Films that contain oxygen: ionisation energy, minimum direct gap and electron affinity

This table holds calculated values of the ionisation energy, minimum direct gap and electron affinity for 10 films that contain oxygen, obtained with WC in SIESTA 5.4.2. We use crystal structures that were relaxed beforehand with PBEsol.

| crystal | crystal structure | film | ionisation energy (eV) | minimum direct gap (eV) | electron affinity (eV) |
|---|---|---|---|---|---|
| SrWO4(001) | I4_1/a | 11.8 Å | 6.9 | 4.301 | 2.59 |
| Zr2N2O(001) | Pnma | 16.8 Å | 4.8 | 0.918 | 3.99 |
| AlCuO2(11-20) | P6_3/mmc | 4.3 Å | 4.9 | 1.429 | 3.45 |
| La2O3(0001) | P-3m1 | 18.1 Å | 5.4 | 3.966 | 1.49 |
| MgTaNbO6(101) | P-42_1m | 8.4 Å | 7.5 | 2.825 | 4.74 |
| HfO2(100) | Pca2_1 | 10.4 Å | 7.1 | 4.063 | 3.00 |
| Al2O3(0001) | R-3c | 6.5 Å | 7.2 | 5.288 | 1.96 |
| LiIO3(10-10) | P6_3 | 9.4 Å | 6.5 | 3.536 | 2.96 |
| LiTaO3(11-20) | R3c | 7.7 Å | 6.9 | 3.003 | 3.88 |
| HfGeO4(001) | P2/c | 4.9 Å | 5.5 | 2.594 | 2.91 |

The table shows a general tendency for the minimum direct gap to decrease as the electron affinity increases, although not in every case. An exception is SrWO4(001): its electron affinity of 2.59 eV is larger than that of La2O3(0001) (1.49 eV), while its minimum direct gap of 4.301 eV is larger than that of La2O3(0001) (3.966 eV). The minimum direct gap is largest for Al2O3(0001), at 5.288 eV, and smallest for Zr2N2O(001), at 0.918 eV.